The table reports volume per atom and density for 14 crystals that contain titanium. These values were not measured but calculated, with PBE in the unnamed code. Unlike the other quantities, the mean atomic mass was not calculated but derived from the formula.

| crystal | structure | volume per atom (Å³) | density (g/cm³) | mean atomic mass (u) |
|---|---|---|---|---|
| TiB4 | P4/mmm | 8.53 | 3.55 | 18 |
| Na4TiO3 | I4/mcm | 12.68 | 3.07 | 23 |
| Rb2TiNiC6N6 | Fm-3m | 19.55 | 2.30 | 27 |
| TiC | Pm-3m | 12.84 | 3.87 | 30 |
| TiSi2 | Pmmm | 17.13 | 3.36 | 35 |
| Ti3Al4Ni | P4/mmm | 15.29 | 4.21 | 39 |
| Ti3Al5Ni2 | P4/mmm | 14.59 | 4.51 | 40 |
| Zr3TiB4 | Pm | 12.89 | 5.87 | 46 |
| Zr3TiC4 | P4/mmm | 12.41 | 6.18 | 46 |
| BaTiO3 | cubic perovskite | 12.99 | 5.96 | 47 |
| TiAs | CsCl type | 16.33 | 6.25 | 61 |
| YTi | P6/mmm | 29.04 | 3.91 | 68 |
| TiPt3 | ReO3 type | 26.14 | 10.05 | 158 |
| TiPt5 | P4/mmm | 16.45 | 17.21 | 171 |

The highest density in the table is found for TiPt5 (17.21 g/cm³), and the lowest density for Rb2TiNiC6N6 (2.30 g/cm³). Crystals with a higher density tend to have a higher mean atomic mass as well. The tendency does not hold for Zr3TiC4 and YTi. With a density of 6.18 g/cm³, Zr3TiC4 exceeds YTi (3.91 g/cm³), but its mean atomic mass, 46 u, is lower than that of YTi, 68 u. Although the atoms of YTi are heavier, it is less dense than Zr3TiC4. This is explained by the room they take up, with a volume per atom of 29.04 Å³ against 12.41 Å³. In the comparison of TiB4 with Rb2TiNiC6N6, a similar deviation is observed. The higher density is found for TiB4, with 3.55 g/cm³ against 2.30 g/cm³, while the mean atomic mass of TiB4, 18 u, is lower than the 27 u calculated for Rb2TiNiC6N6. The lower density of Rb2TiNiC6N6 cannot be attributed to lighter atoms, since its atoms are heavier than those of TiB4. It arises instead from a larger volume per atom, 19.55 Å³ against 8.53 Å³.